For 14 crystals of space group C2 that contain oxygen I computed the band gaps with LDA in GPAW. The table gives the results. The calculations start from structures previously relaxed with r2SCAN. Only the mean atomic mass is not a calculated quantity here, since it follows from the formula.

| crystal | band gap (eV) | mean atomic mass (u) |
|---|---|---|
| TiSi2O6 | 4.252 | 22 |
| MgCdSi4Sn2O12 | 3.265 | 34 |
| Li2TaNbO6 | 3.693 | 38 |
| Si2GePbO8 | 1.945 | 39 |
| Na2TaNbO6 | 3.842 | 42 |
| GeSnO4 | 2.451 | 43 |
| CdGe2SnO7 | 1.862 | 44 |
| K2TaNbO6 | 3.730 | 45 |
| Y2TaNbO8 | 3.637 | 48 |
| LaYTaNbO8 | 3.658 | 52 |
| LuYSc2Ta4O16 | 3.725 | 56 |
| La3Y3Ta2O14 | 3.557 | 58 |
| LuScTa2O8 | 3.724 | 59 |
| Ga2Cd4AgAuO8 | 0.000 | 64 |

Knowing the mean atomic mass of a crystal here says little about its band gap. The largest band gap I found is that of TiSi2O6 (4.252 eV). The smallest band gap is that of Ga2Cd4AgAuO8 (0.000 eV).

I cannot tell from calculations of this kind whether all of these crystals can be made, and some exist only on paper.